The minimum direct gaps of 8 crystals that contain caesium were computed in Quantum ESPRESSO at the PBEsol+D3(BJ) level and are listed here. The crystal structures were relaxed beforehand with PBEsol. No calculation enters the mean atomic mass, which the formula alone fixes. Whether every one of these crystals can be made is not settled by such calculations. Some are known only on paper.

| crystal | minimum direct gap (eV) | mean atomic mass (u) |
|---|---|---|
| CsPbBr3 (Pnma) | 2.859 | 116 |
| CsPbCl3 (cubic perovskite) | 1.809 | 89 |
| Cs2Ga2Br3Cl3 (Fmm2) | 1.626 | 75 |
| CsLaAu4O8 (I-4) | 1.516 | 85 |
| Cs2In2Br3Cl3 (Fmm2) | 1.495 | 84 |
| CsPbBr3 (cubic perovskite) | 1.433 | 116 |
| CsAgO (I4/mmm) | 1.428 | 86 |
| Cs2Tl2Br3Cl3 (Fmm2) | 1.084 | 102 |

- The largest minimum direct gap in the table belongs to CsPbBr3 (Pnma), at 2.859 eV, and the smallest to Cs2Tl2Br3Cl3, at 1.084 eV.
- In this table, the mean atomic mass and the minimum direct gap show no clear relation.
- Down the group, the minimum direct gap falls without a break: Cs2Ga2Br3Cl3 1.626 eV, Cs2In2Br3Cl3 1.495 eV, Cs2Tl2Br3Cl3 1.084 eV.